I computed distance to the site's neighbours, density of states near the Fermi level and substitution energy for 7 point defects in crystals that contain hafnium with rev-vdW-DF2, using VASP. The results are in the table.

```
crystal    crystal structure                      defect  mean distance to neighbours (Å)  DOS within 0.4 eV of the Fermi level (states/eV per atom)  substitution energy (eV)
HfTe2              CdI2 type  Sn-doped, cell of 27 atoms                           3.0059                                                        0.4                       2.1
HfTaTe4                 P2/m   I-doped, cell of 24 atoms                           2.9667                                                        0.5                      −0.4
ZrHfTeSe3               P3m1  Sb-doped, cell of 24 atoms                           2.9594                                                        0.3                       1.3
HfTaSnSe6               P3m1  Bi-doped, cell of 36 atoms                           2.8157                                                        0.3                       1.0
Hf4TeSe7                P3m1  Cl-doped, cell of 36 atoms                           2.7042                                                        0.3                      −0.5
HfWTe3S                 P3m1  In-doped, cell of 24 atoms                           2.6846                                                        0.3                       2.8
HfTiSe2S2               P2/m  Al-doped, cell of 24 atoms                           2.4991                                                        0.2                       1.8
```

The substitution energy is highest for In-doped HfWTe3S, with 2.8 eV, and lowest for Cl-doped Hf4TeSe7, with −0.5 eV. There is no obvious link between the substitution energy and the density of states near the Fermi level in these data.

The defects are neutral, and their energies are for atoms exchanged with the pure elements.